# Debye temperature and mean nearest-neighbour distance of crystals of two elements from calculation

I ran SevenNet-l3i5 calculations in SevenNet 0.13.0 for 17 crystals of two elements, and the table gives the Debye temperature and mean nearest-neighbour distance that came out of them.

```
crystal    structure  elastic Debye temperature (K)  mean nearest-neighbour distance (Å)
FeCo7          P-6m2                          422.5                                 2.46
TiW6            C2/m                          259.3                                 2.71
MnZn3     Cu3Au type                          255.2                                 2.70
Co3Ni5          P2/m                          507.5                                 2.46
Ni3Ir     Cu3Au type                          398.0                                 2.54
Ni3Sb     Cu3Au type                          346.4                                 2.63
MnSe     zinc blende                          129.0                                 2.57
AlP          WC type                          451.2                                 2.56
GaRu       CsCl type                          257.8                                 2.63
NiF2        P4_2/mnm                          434.8                                 2.03
TiMo7           Cmmm                          264.7                                 2.72
SiGe5           P2/m                          304.0                                 2.44
CoF2        P4_2/mnm                          351.8                                 2.05
Co3Ni           Imm2                          412.7                                 2.46
CoRh           Fd-3m                          396.8                                 2.61
SrCa3     Cu3Au type                          173.4                                 4.00
Th2Al         I4/mcm                          165.9                                 3.10
```

Crystals with a higher Debye temperature mostly have a smaller mean nearest-neighbour distance. Compare AlP with CoF2. Although AlP has the higher Debye temperature, 451.2 K against 351.8 K, its mean nearest-neighbour distance of 2.56 Å is larger than that of CoF2, 2.05 Å.